Computed formation energy, density and band gap for selected crystals of space group C2

We calculated the formation energy, density and band gap for 8 crystals of space group C2 with LDA in VASP. The results are given in the table.

| crystal | formation energy (eV/atom) | density (g/cm³) | band gap (eV) |
|---|---|---|---|
| In2Ag2Se3S | -0.388 | 5.81 | 0.0 |
| V2CdCuO7 | -2.061 | 4.82 | 0.0 |
| Al3Hg5 | 0.072 | 10.76 | 0.0 |
| Nb4AsP3 | -1.021 | 7.12 | 0.0 |
| BiSbTe3 | -0.044 | 7.55 | 0.0 |
| TaNb2CN2 | -1.161 | 10.54 | 0.0 |
| Al2Ag2TeSe3 | -0.495 | 5.32 | 1.0 |
| Si2GeO6 | -2.735 | 3.32 | 4.8 |

The density was highest for Al3Hg5 and lowest for Si2GeO6, with values of 10.76 g/cm³ and 3.32 g/cm³. When the crystals were compared by density and by formation energy, a higher density was mostly matched by a higher formation energy. Comparing TaNb2CN2 with In2Ag2Se3S gave a counterexample. The density of TaNb2CN2, 10.54 g/cm³, was higher than that of In2Ag2Se3S, 5.81 g/cm³, whereas its formation energy, -1.161 eV/atom, was lower than the -0.388 eV/atom found for In2Ag2Se3S.